Calculated maximum atomic spin moment and formation energy of crystals of space group P2/c that contain oxygen

This table holds calculated maximum atomic spin moment and formation energy for 16 crystals of space group P2/c that contain oxygen. The method was PBE+U, and the program was VASP.

| crystal | max. spin moment of an atom (μB) | formation energy (eV/atom) |
|---|---|---|
| V2Ag6O7 | 0.00 | -1.188 |
| Li2VNi3O8 | 1.18 | -1.567 |
| Li2MnPtO4 | 4.59 | -1.757 |
| Na2MnCoO4 | 3.19 | -1.780 |
| Mn3GaNi2O8 | 3.88 | -1.785 |
| Li2VTlO4 | 1.78 | -1.953 |
| MnTlW2O8 | 4.59 | -1.981 |
| NaV2NiO7 | 1.35 | -1.989 |
| KV2NiO7 | 1.32 | -2.035 |
| RbV2NiO7 | 1.33 | -2.036 |
| CsV2FeO7 | 4.29 | -2.213 |
| KV2MnO7 | 3.87 | -2.278 |
| RbV2MnO7 | 3.88 | -2.281 |
| NaVW2O8 | 1.88 | -2.311 |
| Li2Mn3AlO8 | 3.90 | -2.343 |
| Li2V3GaO8 | 1.83 | -2.447 |

Top of the range in formation energy: V2Ag6O7, -1.188 eV/atom. Bottom: Li2V3GaO8, -2.447 eV/atom. Plotted against the maximum atomic spin moment, the formation energy shows no clear pattern. Maximum atomic spin moment: 3.88 μB for Mn3GaNi2O8, 3.90 μB for Li2Mn3AlO8. Formation energy: -1.785 eV/atom and -2.343 eV/atom. Close in the first, clearly apart in the second.